## Surface energy, band gap and mean nearest-neighbour distance in films with (11-20) faces from calculations

Here, 16 films with (11-20) faces are listed with their surface energy, band gap and mean nearest-neighbour distance. Each value was computed with r2SCAN in the unnamed plane-wave code.

```json
[
  {"crystal": "CsIBr2(11-20)", "crystal structure": "R-3m", "film": "6.4 Å", "surface energy (J/m²)": 0.1, "band gap (eV)": 2.30, "mean nearest-neighbour distance (Å)": 2.97},
  {"crystal": "ScTe(11-20)", "crystal structure": "NiAs type", "film": "14.1 Å", "surface energy (J/m²)": 0.8, "band gap (eV)": 0.00, "mean nearest-neighbour distance (Å)": 2.89},
  {"crystal": "K4ZnP2(11-20)", "crystal structure": "R-3m", "film": "5.7 Å", "surface energy (J/m²)": 0.3, "band gap (eV)": 0.78, "mean nearest-neighbour distance (Å)": 2.73},
  {"crystal": "BaSi2(11-20)", "crystal structure": "CdI2 type", "film": "4.1 Å", "surface energy (J/m²)": 0.6, "band gap (eV)": 0.00, "mean nearest-neighbour distance (Å)": 2.68},
  {"crystal": "CuAu(11-20)", "crystal structure": "WC type", "film": "8.6 Å", "surface energy (J/m²)": 1.1, "band gap (eV)": 0.00, "mean nearest-neighbour distance (Å)": 2.55},
  {"crystal": "AlCu(11-20)", "crystal structure": "R-3m", "film": "4.1 Å", "surface energy (J/m²)": 1.4, "band gap (eV)": 0.00, "mean nearest-neighbour distance (Å)": 2.54},
  {"crystal": "NaCrSe2(11-20)", "crystal structure": "R-3m", "film": "3.7 Å", "surface energy (J/m²)": 0.6, "band gap (eV)": 0.00, "mean nearest-neighbour distance (Å)": 2.53},
  {"crystal": "Mg4Se3S(11-20)", "crystal structure": "P-6m2", "film": "4.5 Å", "surface energy (J/m²)": 0.5, "band gap (eV)": 3.23, "mean nearest-neighbour distance (Å)": 2.50},
  {"crystal": "Al5SbAs3P(11-20)", "crystal structure": "R3m", "film": "4.0 Å", "surface energy (J/m²)": 0.6, "band gap (eV)": 2.26, "mean nearest-neighbour distance (Å)": 2.39},
  {"crystal": "InB3Sb2P2(11-20)", "crystal structure": "R3m", "film": "7.4 Å", "surface energy (J/m²)": 0.7, "band gap (eV)": 0.76, "mean nearest-neighbour distance (Å)": 2.11},
  {"crystal": "GaInAsN(11-20)", "crystal structure": "R3m", "film": "5.7 Å", "surface energy (J/m²)": 0.8, "band gap (eV)": 0.52, "mean nearest-neighbour distance (Å)": 2.07},
  {"crystal": "HfMoN2(11-20)", "crystal structure": "P-6m2", "film": "5.9 Å", "surface energy (J/m²)": 1.8, "band gap (eV)": 0.00, "mean nearest-neighbour distance (Å)": 2.06},
  {"crystal": "MoGeO2(11-20)", "crystal structure": "R-3m", "film": "5.6 Å", "surface energy (J/m²)": 0.9, "band gap (eV)": 0.00, "mean nearest-neighbour distance (Å)": 2.03},
  {"crystal": "Ti3AlN4(11-20)", "crystal structure": "P3m1", "film": "6.4 Å", "surface energy (J/m²)": 1.7, "band gap (eV)": 0.00, "mean nearest-neighbour distance (Å)": 1.88},
  {"crystal": "MoSiC2(11-20)", "crystal structure": "P3m1", "film": "6.2 Å", "surface energy (J/m²)": 2.0, "band gap (eV)": 0.00, "mean nearest-neighbour distance (Å)": 1.87},
  {"crystal": "Al3GaO6(11-20)", "crystal structure": "R-3", "film": "4.9 Å", "surface energy (J/m²)": 1.6, "band gap (eV)": 4.11, "mean nearest-neighbour distance (Å)": 1.78}
]
```

MoSiC2(11-20) has a surface energy of 2.0 J/m². This is the highest surface energy in the table. CsIBr2(11-20) has the lowest surface energy, at 0.1 J/m². Crystals with a higher surface energy tend to have a smaller mean nearest-neighbour distance. This is a general trend and not a strict rule. Comparing ScTe(11-20) and Mg4Se3S(11-20) shows an exception. The surface energy is higher for ScTe(11-20) (0.8 J/m²) than for Mg4Se3S(11-20) (0.5 J/m²). The mean nearest-neighbour distance, however, is larger for ScTe(11-20) (2.89 Å) than for Mg4Se3S(11-20) (2.50 Å). The mean surface energy differs between two groups. It is 1.6 J/m² for the 3 crystals that contain molybdenum. It is 0.8 J/m² for the others.